## Crystals that contain silver compared by mean nearest-neighbour distance, Young's modulus and maximum zone-centre phonon frequency without LO shift

The table lists mean nearest-neighbour distance, Young's modulus and maximum zone-centre phonon frequency without LO shift for 10 crystals that contain silver, all computed with PET-OMat-S in UPET. Calculations like these don't show whether all of these crystals can be made, and some exist only on paper.

```
crystal        structure  mean nearest-neighbour distance (Å)  Young's modulus (GPa)  max. phonon at Γ, no LO shift (cm⁻¹)
AlAgTeS       I2_12_12_1                                 2.47                     42                                 394.4
Co2Ag          CdI2 type                                 2.49                    150                                 278.2
Li2AgP          P6_3/mmc                                 2.51                     79                                 454.4
Al3In3Co2Ag2          Pm                                 2.53                     99                                 334.5
AlAgTeSe              Cc                                 2.55                     45                                 332.6
Ti2Al3AgRu4         P4mm                                 2.61                    187                                 371.1
Al3Cu2Ag              C2                                 2.65                     79                                 339.0
Cd3CoCu3Ag          P4mm                                 2.67                     72                                 197.8
NiAg             WC type                                 2.72                    135                                 227.8
In6CoCu2Ag3         P2/m                                 2.73                     57                                 209.9
```

Li2AgP tops the table in maximum zone-centre phonon frequency without LO shift with 454.4 cm⁻¹, while Cd3CoCu3Ag sits at the bottom with 197.8 cm⁻¹. A larger mean nearest-neighbour distance usually goes with a lower maximum zone-centre phonon frequency without LO shift. Ti2Al3AgRu4 and Co2Ag go against this: Ti2Al3AgRu4 has the larger mean nearest-neighbour distance (2.61 Å vs 2.49 Å), yet its maximum zone-centre phonon frequency without LO shift is higher (371.1 cm⁻¹ vs 278.2 cm⁻¹). Another exception is Al3Cu2Ag against AlAgTeSe. The mean nearest-neighbour distance of Al3Cu2Ag is larger, 2.65 Å against 2.55 Å, but its maximum zone-centre phonon frequency without LO shift of 339.0 cm⁻¹ is higher than the 332.6 cm⁻¹ of AlAgTeSe. For the 4 entries that contain cobalt, the maximum zone-centre phonon frequency without LO shift averages 255.1 cm⁻¹. The remaining ones average 353.2 cm⁻¹.